**Films that contain magnesium: minimum direct gap and ionisation energy**

Below, 7 films that contain magnesium with their minimum direct gap and ionisation energy, each value calculated at the HSEsol level in VASP. The structures had been relaxed with HSE06 beforehand.

| crystal | crystal structure | film | minimum direct gap (eV) | ionisation energy (eV) |
|---|---|---|---|---|
| MgS(11-20) | wurtzite | 10.1 Å | 4.42 | 7.16 |
| MgCN2(11-20) | P6_3/mmc | 4.9 Å | 4.03 | 5.75 |
| Mg2ZnCdO4(11-20) | P3m1 | 8.3 Å | 2.84 | 6.40 |
| Mg2Zn2HgSe5(100) | I-4m2 | 8.3 Å | 2.21 | 6.13 |
| MgSnPbSe3(11-20) | P3m1 | 8.3 Å | 2.11 | 5.21 |
| Mg6Se5S(010) | C2/m | 17.2 Å | 1.99 | 5.54 |
| Sr2MgSb2(110) | Cmc2_1 | 9.2 Å | 1.21 | 3.37 |

Sorting by ionisation energy roughly sorts by minimum direct gap as well, with a higher ionisation energy usually meaning a larger minimum direct gap. Mg2ZnCdO4(11-20) goes against this: its ionisation energy is higher than that of MgCN2(11-20) (6.40 eV against 5.75 eV), yet its minimum direct gap is smaller (2.84 eV against 4.03 eV). Of all entries, MgS(11-20) has the highest ionisation energy, at 7.16 eV. Sr2MgSb2(110) has the lowest, at 3.37 eV.